Density and minimum optical phonon frequency across a set of crystals of space group Fm-3m

Below are the density and minimum optical phonon frequency of 6 crystals of space group Fm-3m. All values come from calculations with optB88-vdW in VASP.

\begin{tabular}{lrr}
\hline
crystal & density (g/cm³) & min. optical phonon at Γ (cm⁻¹) \\
\hline
K3Bi & 3.48 & 59 \\
Li3Bi & 5.10 & 153 \\
K3As & 2.46 & 73 \\
Li3As & 2.77 & 177 \\
K3Sb & 2.68 & 66 \\
Li3Sb & 3.38 & 163 \\
\hline
\end{tabular}

Across this set, the minimum optical phonon frequency does not follow the density in any clear way. Averaged over the 3 crystals that contain potassium, the density comes to 2.87 g/cm³. For the others the mean is 3.75 g/cm³.